This table holds calculated refractive index at 589 nm, median optical transition energy and onset of strong absorption for 11 crystals of three elements. The method is r2SCAN+rVV10 (shifted to the HSE06 gap), and the program is VASP. The mean atomic mass is not a calculated result. It follows from the formula.

| crystal | mean atomic mass (u) | refractive index at 589 nm | median optical transition energy (eV) | onset of absorption above 10 per μm (eV) |
|---|---|---|---|---|
| Ge3SnO6 (R3) | 43.3 | 2.06 | 8.559 | 4.3 |
| In2Ge2O5 (P-3m1) | 50.5 | 3.01 | 5.348 | 2.3 |
| PdGeS3 (C2/m) | 55.0 | 2.96 | 5.862 | 2.9 |
| SnPb5O8 (P-1) | 91.6 | 2.34 | 6.530 | 3.8 |
| GePb5O8 (P-1) | 88.3 | 2.47 | 6.438 | 3.5 |
| SiPb5O8 (P-1) | 85.1 | 2.46 | 6.518 | 3.6 |
| PdGeTe3 (C2/m) | 112.4 | 4.49 | 2.893 | 1.6 |
| GeSnO3 (R-3) | 47.9 | 2.09 | 8.181 | 4.0 |
| LaFeO3 (P4mm) | 48.6 | 2.34 | 8.554 | 3.8 |
| ScFeO3 (P4mm) | 29.8 | 2.15 | 8.323 | 4.5 |
| PdGeO3 (C2/m) | 45.4 | 2.17 | 8.481 | 4.4 |

The onset of strong absorption ranges from 1.6 eV for PdGeTe3 up to 4.5 eV for ScFeO3. Crystals with a higher refractive index at 589 nm mostly have a lower onset of strong absorption.

ScFeO3 and Ge3SnO6 go against this. ScFeO3 has the higher refractive index at 589 nm, 2.15 to 2.06, while its onset of strong absorption of 4.5 eV is higher than the 4.3 eV of Ge3SnO6. SiPb5O8 3.6 eV, GePb5O8 3.5 eV, SnPb5O8 3.8 eV. Going down the group, the onset of strong absorption does not move in one direction throughout.